**Crystals with the hcp structure: lattice parameter a, density and Fermi velocity**

Listed here are 7 crystals with the hcp structure, each with its lattice parameter a, density and Fermi velocity as calculated in VASP at the AM05 level.

```
crystal  a (Å)  density (g/cm³)  mean Fermi velocity (×10⁵ m/s)
Sc        3.29            3.133                            2.42
Ag        2.87           10.711                           12.89
Lu        3.46           10.462                            3.27
Rh        2.68           12.684                            4.20
La        3.68            6.565                            3.49
Re        2.74           21.396                            5.58
Ta        2.87           16.632                            4.79
```

La shows the largest lattice parameter a in this set, 3.68 Å, and Rh the smallest, 2.68 Å. The lattice parameter a and the density broadly move in opposite directions here, with a larger lattice parameter a typically paired with a lower density. The tendency does not hold for Lu and Sc. Although the lattice parameter a of Lu is larger (3.46 Å against 3.29 Å), its density is higher than that of Sc (10.462 g/cm³ against 3.133 g/cm³).